Calculated with PET-OMat-S in UPET, the volume per atom and density of 14 crystals that contain gallium are collected in the table below. Mean atomic masses in the table follow from the formulas and are not results of the calculations.

```
crystal              volume per atom (Å³)  mean atomic mass (u)  density (g/cm³)
Ga3SbN2 (P3m1)                      16.78                    60            5.921
AlGa2N3 (Cc)                        11.37                    35            5.073
AlGa6InN8 (Pm)                      12.10                    42            5.767
GaAuS2 (I-42d)                      21.81                    83            6.296
Ga3SbN4 (P-43m)                     13.55                    48            5.927
Sc8Al2GaInN12 (P-1)                 11.02                    32            4.812
Al2GaInSb4 (P-42m)                  31.68                    91            4.753
ScGa2Mo (Pmm2)                      17.41                    70            6.686
Zn2GaCoN (P4/mmm)                   13.47                    55            6.740
AlGaB2N4 (P3m1)                      8.54                    22            4.237
SrAl2Ga2 (I4/mmm)                   21.44                    56            4.353
Al2Ga2SbAs3 (Fmm2)                  25.18                    67            4.451
GaIn2BSb4 (Pm)                      29.94                   100            5.526
Ga3FeO6 (R3)                        10.21                    36            5.873
```

Density shows no clear dependence on mean atomic mass here. The 7 crystals that contain aluminium have a mean density of 4.778 g/cm³, the others one of 6.138 g/cm³.